The following table reports the surface energy and electron affinity of 8 films with (11-20) faces that contain nitrogen. All values were computed at the r2SCAN+rVV10 level with the unnamed plane-wave code.

| crystal | crystal structure | film | surface energy (J/m²) | electron affinity (eV) |
|---|---|---|---|---|
| ZnMoN2(11-20) | P6_3/mmc | 4.3 Å | 2.9 | 4.15 |
| WMoN2(11-20) | P3m1 | 5.8 Å | 1.6 | 4.09 |
| Al3GaP2N2(11-20) | P3m1 | 5.2 Å | 1.0 | 3.98 |
| Al2PN(11-20) | P3m1 | 7.0 Å | 0.6 | 3.55 |
| Y2ScGaN4(11-20) | R3m | 8.2 Å | 2.3 | 2.27 |
| ZrZnN2(11-20) | P3m1 | 8.2 Å | 1.9 | 2.05 |
| MgCN2(11-20) | P6_3/mmc | 8.1 Å | 1.0 | 1.77 |
| LaY4N5(11-20) | R-3m | 7.0 Å | 2.1 | 1.71 |

The largest electron affinity in the table is that of ZnMoN2(11-20), at 4.15 eV, whereas LaY4N5(11-20), at 1.71 eV, has the smallest. No clear relation between the surface energy and the electron affinity is apparent in these data.